**Computed band gap and maximum zone-centre phonon frequency without LO shift for crystals that contain sulfur**

Calculated values of band gap and maximum zone-centre phonon frequency without LO shift are given below for 18 crystals that contain sulfur. All calculations were performed with r2SCAN in the unnamed plane-wave code.

| crystal | structure | band gap (eV) | max. phonon at Γ, no LO shift (cm⁻¹) |
|---|---|---|---|
| In4Se3S | Pm-3m | 0.00 | 152.11 |
| SrS | rock salt | 2.92 | 184.58 |
| Hg2SnS3 | P-3m1 | 0.00 | 204.92 |
| SnPb2S3 | Immm | 0.19 | 206.09 |
| ZnS | zinc blende | 2.70 | 273.16 |
| Cd4Se3S | P3m1 | 1.14 | 273.33 |
| MgCdS2 | P4/mmm | 0.73 | 279.57 |
| Cd3Se2S | P3m1 | 1.12 | 288.05 |
| Mg4Se3S | P-6m2 | 2.90 | 290.15 |
| YS | rock salt | 0.00 | 290.72 |
| Cd5Se2S3 | R3m | 1.16 | 290.84 |
| ZnCuS2 | P3m1 | 0.00 | 326.68 |
| GaCuHg2S4 | I-4 | 0.18 | 338.41 |
| ThRbCuS3 | Cmcm | 2.28 | 340.02 |
| CuS | P4_2/mmc | 0.00 | 344.17 |
| LiAuS | Fddd | 1.79 | 353.61 |
| BaZrS3 | Pnma | 1.08 | 369.05 |
| TiS2 | P4_2/mnm | 0.00 | 403.86 |

Although the maximum zone-centre phonon frequency without LO shift is almost equal for Mg4Se3S (290.15 cm⁻¹) and Cd5Se2S3 (290.84 cm⁻¹), the band gap differs clearly, at 2.90 eV against 1.16 eV. No clear relation between the maximum zone-centre phonon frequency without LO shift and the band gap is seen in this table.